Crystals of space group Imm2 that contain sulfur: volume per atom, band gap and formation energy

We ran r2SCAN calculations in VASP for 8 crystals of space group Imm2 that contain sulfur. The table shows the resulting volume per atom, band gap and formation energy. The mean atomic mass is not a calculated result. It follows from the formula. These results say nothing about whether all the crystals can be made. Some exist only in calculations.

| crystal | volume per atom (Å³) | band gap (eV) | formation energy (eV/atom) | mean atomic mass (u) |
|---|---|---|---|---|
| Ti2Cr2CuAgS8 | 18.35 | 0.00 | -1.104 | 44.8 |
| CdHg2Se2S | 28.21 | 0.00 | -0.404 | 117.3 |
| Hg5TeSe3S | 30.08 | 0.00 | -0.210 | 140.0 |
| Na3LiZn2S4 | 19.64 | 2.06 | -1.117 | 33.5 |
| Ga2SeS2 | 22.88 | 1.10 | -0.767 | 56.5 |
| BaSr3S6 | 26.42 | 1.57 | -1.873 | 59.3 |
| Zn2CdHg2S5 | 23.11 | 0.99 | -0.612 | 80.5 |
| Hg7SeS6 | 26.64 | 0.00 | -0.199 | 119.7 |

- A higher formation energy tends to go with a smaller band gap.
- The trend fails for Zn2CdHg2S5 and Ti2Cr2CuAgS8. Zn2CdHg2S5 has the higher formation energy of the two, -0.612 eV/atom against -1.104 eV/atom. Still, its band gap is larger, at 0.99 eV against 0.00 eV.
- The formation energy of Ti2Cr2CuAgS8 is -1.104 eV/atom, close to the -1.117 eV/atom of Na3LiZn2S4. Yet the band gap is 0.00 eV for Ti2Cr2CuAgS8 and 2.06 eV for Na3LiZn2S4.
- Of the crystals, 4 contain mercury. Their mean band gap is 0.25 eV, against 1.18 eV for the others.